Here are 6 point defects in crystals that contain palladium with their distance to the site's neighbours, density of states near the Fermi level and change in volume per atom. The values were calculated with TPSS, using VASP 6.6.1.

```
crystal	crystal structure	defect	mean distance to neighbours (Å)	DOS within 0.4 eV of the Fermi level (states/eV per atom)	change in volume (%)
NiPd	R-3m	25% In	2.6703	1.16	3.7
BaPd2As2	P4/mmm	25% Sb	2.7653	0.52	3.9
Zr2TiPdSi4	Pm	25% Ge	2.8411	0.44	2.3
MgPd5P	P4/mmm	Cd-doped, cell of 28 atoms	2.8319	0.33	0.6
AgAuPd2Sn2	P-3m1	Hg-doped, cell of 36 atoms	3.0350	0.31	0.8
ZnAl4Pd	R-3m	In-doped, cell of 24 atoms	2.7690	0.31	3.3
```

The distance to the site's neighbours is largest for Hg-doped AgAuPd2Sn2 (3.0350 Å) and smallest for NiPd with 25% In (2.6703 Å). There is a tendency for a larger change in volume per atom to go with a smaller distance to the site's neighbours. It is a tendency, not a strict rule. The tendency does not hold for BaPd2As2 with 25% Sb and NiPd with 25% In. Although BaPd2As2 with 25% Sb has a larger change in volume per atom (3.9 % against 3.7 %), its distance to the site's neighbours (2.7653 Å) is larger than that of NiPd with 25% In (2.6703 Å).